**Table of density and mean nearest-neighbour distance for crystals of four elements**

We calculated the density and mean nearest-neighbour distance of 9 crystals of four elements with LDA, using VASP, and list them in the following table.

```
crystal	density (g/cm³)	mean nearest-neighbour distance (Å)
Ag2BiAsO6 (R3)	7.784	1.971
Mn6GaPdN2 (Fm-3m)	8.815	1.998
Ba2ZrTiO6 (Pmm2)	6.270	2.126
Li5TiAs2N (P4/mmm)	3.492	2.169
CoNiSiGe (Pm)	7.558	2.266
Al2GaSb2As (Imm2)	4.642	2.513
AlInSbP (P3m1)	4.632	2.537
SrHfMn2Ga10 (Pmmm)	7.752	2.541
WMoTe2Se2 (P3m1)	8.797	2.581
```

Values of mean nearest-neighbour distance range from 1.971 Å for Ag2BiAsO6 to 2.581 Å for WMoTe2Se2. Compared across the table, density and mean nearest-neighbour distance follow no evident pattern. The density of Mn6GaPdN2 (8.815 g/cm³) is close to that of WMoTe2Se2 (8.797 g/cm³), yet their mean nearest-neighbour distance values differ clearly (1.998 Å and 2.581 Å). With LDA, calculated volumes are usually a little too small. The densities are correspondingly a little too high.